### How crystals of space group P3m1 that contain carbon compare in Young's modulus, Poisson's ratio and transverse speed of sound

This table gathers 14 crystals of space group P3m1 that contain carbon and gives the Young's modulus, Poisson's ratio and transverse speed of sound of each, as PET-MAD-S 1.6 predicts them in UPET. Some of these crystals exist only on paper, and calculations of this kind do not reveal which of them can be made.

\begin{tabular}{lrrr}
\hline
crystal & Young's modulus (GPa) & Poisson's ratio & transverse speed of sound (km/s) \\
\hline
Si5PbC6 & 329.3 & 0.203 & 5.2 \\
Si3C & 179.5 & 0.238 & 5.1 \\
Nb2VCN2 & 467.5 & 0.207 & 5.1 \\
NbSi2C3 & 285.5 & 0.267 & 5.0 \\
Si5Ge2C3 & 193.8 & 0.256 & 4.5 \\
Ge5PbC6 & 294.7 & 0.198 & 4.2 \\
Nb5MoP3C3 & 283.2 & 0.294 & 3.9 \\
Ru2Mo2P3C & 286.0 & 0.289 & 3.7 \\
Si5Ge6C & 130.3 & 0.247 & 3.6 \\
Zr2TaSiC4 & 194.7 & 0.310 & 3.4 \\
Sn5PbC6 & 197.6 & 0.227 & 3.3 \\
NbSi3Ge2C2 & 120.8 & 0.331 & 3.2 \\
Ru2Mo2As3C & 184.3 & 0.316 & 2.7 \\
Ge2Pb5C3 & 65.2 & 0.308 & 1.7 \\
\hline
\end{tabular}

The Poisson's ratio ranges from 0.198 for Ge5PbC6 up to 0.331 for NbSi3Ge2C2. Where the Poisson's ratio is higher, the transverse speed of sound tends to be lower. With a Poisson's ratio of 0.267, NbSi2C3 outranks Sn5PbC6 at 0.227. Its transverse speed of sound, however, comes out higher: 5.0 km/s for NbSi2C3 against 3.3 km/s for Sn5PbC6. Si3C likewise defies the tendency when set against Ge5PbC6. Its Poisson's ratio reaches 0.238, while Ge5PbC6 stops at 0.198. Yet the transverse speed of sound of Si3C, 5.1 km/s, is higher than that of Ge5PbC6, 4.2 km/s. In the series Si5PbC6 0.203, Ge5PbC6 0.198, Sn5PbC6 0.227, only one element changes, moving down a group of the periodic table, yet the Poisson's ratio neither rises nor falls all the way.